Computed shear modulus and elastic constant C11 for a set of crystals of space group P-4m2

We start with 17 crystals of space group P-4m2. Their shear modulus and elastic constant C11 were calculated with PET-OMat-S in UPET 0.3.1, and the table shows the results.

```
crystal        shear modulus (GPa)  C11 (GPa)
Co3Ni3Ru2                       93     240.01
MnFeNi4Pt2                      89     218.92
Zr2SiGeS2                       85     225.38
MnCo2Ni4Ru                      83     233.04
Si4GeC3                         81     257.66
InAlN2                          80     285.52
Hf4Ti2SiGeO16                   72     352.15
FeNi3Pd3Pt                      67     232.39
AlBSb2                          37     114.10
Mn3In2Co3                       36     121.14
InBAs2                          35     117.92
Li2MnCoAs2                      34     120.65
Zn3CdO4                         33     177.75
Li2HfCoP2                       29     103.08
La2CoCuSb4                      26     111.38
Ge3Pb                           23      79.36
Zn2TeSe                         23      86.38
```

The shear modulus follows the elastic constant C11 fairly well here. In most pairs of crystals, the one with the higher elastic constant C11 also has the higher shear modulus. One exception is worth pointing out: Hf4Ti2SiGeO16 has a higher elastic constant C11 than MnFeNi4Pt2 (352.15 GPa against 218.92 GPa), but its shear modulus is lower, 72 GPa compared with 89 GPa.

Averaged over the 3 crystals that contain silicon, the elastic constant C11 is 278.40 GPa. For the remaining crystals the average is 160.12 GPa. The elastic constant C11 is highest for Hf4Ti2SiGeO16 (352.15 GPa) and lowest for Ge3Pb (79.36 GPa).